# Calculated maximum zone-centre phonon frequency without LO shift, mean nearest-neighbour distance and minimum optical phonon frequency for crystals that contain sulfur

The table below lists the calculated maximum zone-centre phonon frequency without LO shift, mean nearest-neighbour distance and minimum optical phonon frequency of 15 crystals that contain sulfur. All values were obtained with SevenNet-l3i5+D3(BJ) in SevenNet 0.13.0.

| crystal | structure | max. phonon at Γ, no LO shift (cm⁻¹) | mean nearest-neighbour distance (Å) | min. optical phonon at Γ (cm⁻¹) |
|---|---|---|---|---|
| As2Te2S | R3m | 236.25 | 2.72 | -75.91 |
| HfSn3Se6S2 | P3m1 | 302.61 | 2.67 | 15.42 |
| In4TeSeS2 | Cm | 268.45 | 2.59 | 33.05 |
| Cd3Hg4Se3S4 | R3m | 270.02 | 2.58 | 13.43 |
| WSnS4 | P-6m2 | 412.38 | 2.50 | 27.87 |
| Ga3In3Se4S2 | Cm | 289.41 | 2.50 | 36.21 |
| Na3LiS4 | P-3m1 | 407.07 | 2.48 | 57.42 |
| GaInS3 | R3c | 342.43 | 2.41 | 49.76 |
| LuAlGa2S6 | R3 | 376.23 | 2.41 | 68.53 |
| Zn3CdHg2S6 | Cm | 315.11 | 2.40 | 21.78 |
| Ga6SeS5 | Cm | 325.44 | 2.35 | 54.96 |
| TiS3 | P2_1/m | 520.83 | 2.25 | 83.34 |
| P2S5 | Fdd2 | 792.48 | 2.01 | 15.58 |
| NaLiH2S2 | Pm | 2607.16 | 1.76 | -156.40 |
| NaCuH2S2 | Pm | 2575.57 | 1.73 | 32.51 |

Crystals with a larger mean nearest-neighbour distance tend, on the whole, to have a lower maximum zone-centre phonon frequency without LO shift. The trend fails for WSnS4 against Zn3CdHg2S6: WSnS4 leads in mean nearest-neighbour distance (2.50 Å against 2.40 Å), but its maximum zone-centre phonon frequency without LO shift is higher (412.38 cm⁻¹ against 315.11 cm⁻¹). The mean nearest-neighbour distance ranges from 1.73 Å for NaCuH2S2 to 2.72 Å for As2Te2S. In the table of phonon frequencies, a negative value stands for an imaginary frequency. Its presence means that the structure is not stable in this form.